The following table collects calculated values of the defect formation energy, maximum atomic spin moment and maximum gap near the Fermi level for 13 point defects in crystals that contain iodine. Each value was obtained with r2SCAN, as implemented in VASP.

| crystal | crystal structure | defect | defect formation energy (eV) | max. spin moment of an atom (μB) | max. gap near the Fermi level (eV) |
|---|---|---|---|---|---|
| LiIO3 | P6_3 | F interstitial, cell of 31 atoms | 0.5 | 0.13 | 3.32 |
| Cs2SnI4BrCl | I4mm | Cl interstitial, cell of 37 atoms | 0.8 | 0.20 | 0.90 |
| Sr2H3I | P-3m1 | H vacancy (12-fold site), cell of 23 atoms | 1.0 | 0.03 | 1.87 |
| TlPbI3 | Cmcm | I vacancy (site 2 of 2), cell of 29 atoms | 2.7 | 0.14 | 1.16 |
| BiSI | Pnma | Bi vacancy, cell of 23 atoms | 3.1 | 0.18 | 0.69 |
| CsIO3 | R3m | I interstitial, cell of 36 atoms | 3.2 | 0.36 | 1.66 |
| NaAlI4 | Pnma | Na vacancy, cell of 23 atoms | 3.8 | 0.12 | 4.02 |
| BaIF | P4/nmm | I vacancy, cell of 23 atoms | 4.0 | 0.01 | 3.40 |
| Mg2AlIN2 | I-4m2 | N vacancy, cell of 29 atoms | 4.0 | 0.10 | 0.94 |
| CsRbICl | P4mm | Rb vacancy, cell of 31 atoms | 4.7 | 0.12 | 4.74 |
| Cs2ZrI3Br3 | R3m | Cs vacancy (site 2 of 2), cell of 35 atoms | 4.8 | 0.06 | 2.33 |
| CsK3IBr3 | Pm-3m | K vacancy, cell of 31 atoms | 4.9 | 0.09 | 4.83 |
| Y3C2I | P-3m1 | Y vacancy (6-fold site), cell of 23 atoms | 7.7 | 0.34 | 0.38 |

The defect formation energy ranges from 0.5 eV for the F interstitial in LiIO3 to 7.7 eV for the Y vacancy in Y3C2I. The maximum atomic spin moment and the defect formation energy appear to vary independently of each other within this set.

The defect energies are for neutral defects. They refer to atoms exchanged with the pure elements.